Mean nearest-neighbour distance, Debye temperature and elastic constant C11 across crystals that contain iridium

The table below lists mean nearest-neighbour distance, Debye temperature and elastic constant C11 for 17 crystals that contain iridium. All values were calculated with r2SCAN in the unnamed code.

| crystal | mean nearest-neighbour distance (Å) | elastic Debye temperature (K) | C11 (GPa) |
|---|---|---|---|
| LaIrGe (I4_1md) | 2.668 | 199 | 161.4 |
| IrBi3 (Im-3) | 2.728 | 215 | 166.6 |
| Ir4SiGe3 (R3) | 2.521 | 291 | 307.0 |
| IrSb3 (Im-3) | 2.636 | 309 | 219.6 |
| HfMnIrGe (F-43m) | 2.668 | 346 | 355.6 |
| ScIr2 (cubic Laves) | 2.751 | 357 | 340.7 |
| CuIr3 (P-6m2) | 2.656 | 360 | 554.2 |
| TiAlIr (I4mm) | 2.621 | 395 | 326.8 |
| AlIr (CsCl type) | 2.592 | 398 | 349.5 |
| TaAlNiIr (P4mm) | 2.562 | 398 | 373.3 |
| TaAlIr2 (P4/mmm) | 2.640 | 398 | 489.6 |
| CuPtIrRu (P4mm) | 2.635 | 403 | 533.7 |
| ZrIr3 (Cu3Au type) | 2.796 | 403 | 440.1 |
| TiAlIrRu (P4mm) | 2.611 | 455 | 359.8 |
| Ti2Co3Ir3 (R-3m) | 2.617 | 471 | 523.0 |
| IrP3 (Im-3) | 2.268 | 544 | 358.0 |
| IrO2 (Pa-3) | 1.997 | 545 | 504.7 |

Crystals with a higher elastic constant C11 mostly have a higher Debye temperature as well. It is a tendency, not a strict rule. Against this, CuIr3 has a higher elastic constant C11 than IrP3 (554.2 GPa against 358.0 GPa). Its Debye temperature, 360 K, is lower than that of IrP3, 544 K. For the 3 crystals that contain germanium, I get a mean elastic constant C11 of 274.7 GPa. The remaining ones give 395.7 GPa. CuIr3 has the highest elastic constant C11 in the table, at 554.2 GPa. LaIrGe has the lowest, at 161.4 GPa. The elastic constant C11 hardly differs between HfMnIrGe and IrP3 (355.6 GPa and 358.0 GPa). The Debye temperature does: 346 K for HfMnIrGe, 544 K for IrP3.